SevenNet 0.13.0 calculations with SevenNet-0 supplied the transverse speed of sound, longitudinal speed of sound and density of the 9 crystals that contain scandium tabulated below.

| crystal | structure | transverse speed of sound (km/s) | longitudinal speed of sound (km/s) | density (g/cm³) |
|---|---|---|---|---|
| Sc5InN6 | C2/m | 4.5 | 8.08 | 5.01 |
| YScSi2O7 | C2/c | 4.0 | 7.89 | 3.60 |
| ScGaAu2O4 | P-3m1 | 2.0 | 4.68 | 8.86 |
| Sc4AlGaN6 | P4/mmm | 5.3 | 9.38 | 4.64 |
| Sc2TaNbO8 | C2 | 3.0 | 5.83 | 5.95 |
| ScTaO4 | Pc | 3.3 | 5.80 | 7.17 |
| ScP | rock salt | 3.8 | 6.81 | 3.35 |
| CuScO2 | R-3m | 3.1 | 6.48 | 4.47 |
| ScAlIn2N4 | Cmmm | 3.5 | 6.83 | 6.35 |

Sc4AlGaN6 shows the highest transverse speed of sound in the table (5.3 km/s), while ScGaAu2O4 shows the lowest (2.0 km/s). Crystals with a higher longitudinal speed of sound tend to have a higher transverse speed of sound as well. Compared with ScTaO4, Sc2TaNbO8 has a higher longitudinal speed of sound, 5.83 km/s against 5.80 km/s. Even so, its transverse speed of sound of 3.0 km/s is lower than that of ScTaO4, 3.3 km/s. Split by whether they contain nitrogen, the crystals give mean transverse speeds of sound of 4.4 km/s for the 3 that do and 3.2 km/s for the others.